**Results for sheets that contain tellurium: band gap and electron affinity**

I've put the band gap and electron affinity of 8 sheets that contain tellurium into the table below. The figures come from r2SCAN calculations run in VASP 6.6.1. For the geometries, I used structures that had been relaxed with r2SCAN+rVV10 beforehand.

\begin{tabular}{lrrr}
\hline
crystal & form & band gap (eV) & electron affinity (eV) \\
\hline
Sb4Te3Se3 & single layer & 0.4 & 4.71 \\
SnSb2Te4 & 2 layers & 0.6 & 4.19 \\
SnBiSbTe4 & 2 layers & 0.6 & 4.26 \\
PbSb2Te4 & 2 layers & 0.6 & 4.25 \\
SnTe & single layer & 0.9 & 3.25 \\
WMoTe4 & 3 layers & 1.1 & 3.79 \\
WTe2 & single layer & 1.2 & 3.69 \\
MoTe4Br & single layer & 1.3 & 4.02 \\
\hline
\end{tabular}

MoTe4Br has the largest band gap in the table, at 1.3 eV, and Sb4Te3Se3 the smallest, at 0.4 eV. On the whole, crystals with a larger band gap have a smaller electron affinity, though not without exceptions. MoTe4Br goes against this: its band gap is larger than that of SnTe (1.3 eV against 0.9 eV), yet its electron affinity is larger (4.02 eV against 3.25 eV). The 4 crystals that contain antimony have a mean band gap of 0.6 eV, compared with 1.1 eV for the rest.